### A table of minimum direct gap and electron affinity for films that contain lithium

The table below lists the minimum direct gap and electron affinity of 8 films that contain lithium, all calculated with TPSS in VASP 6.6.1. Before these calculations, all structures were relaxed with PBE.

```
crystal,crystal structure,film,minimum direct gap (eV),electron affinity (eV)
LiBiO3(11-20),R-3c,8.2 Å,0.27,7.0
Li3Sb(110),Fm-3m,13.9 Å,1.22,2.7
Li3As(110),Fm-3m,19.5 Å,1.32,2.6
LiTaO3(11-20),R3c,10.4 Å,3.55,3.1
Li2S(111),antifluorite,6.6 Å,3.75,1.0
LiAlO2(11-20),R-3m,12.7 Å,3.79,2.1
LiI(10-10),wurtzite,4.0 Å,5.10,1.6
Li2BrCl(110),P4/mmm,16.0 Å,5.63,1.3
```

On the whole, crystals with a larger electron affinity have a smaller minimum direct gap, though not every pair follows this. Not all crystals follow this pattern. The electron affinity is larger for LiI(10-10) (1.6 eV) than for Li2S(111) (1.0 eV), whereas the minimum direct gap of LiI(10-10) (5.10 eV) is larger than that of Li2S(111) (3.75 eV). Of all the crystals in the table, LiBiO3(11-20) has the largest electron affinity at 7.0 eV, while Li2S(111) has the smallest electron affinity at 1.0 eV. Taking the 3 crystals that contain oxygen on their own, their electron affinity averages 4.1 eV. For the remaining crystals the mean is 1.8 eV.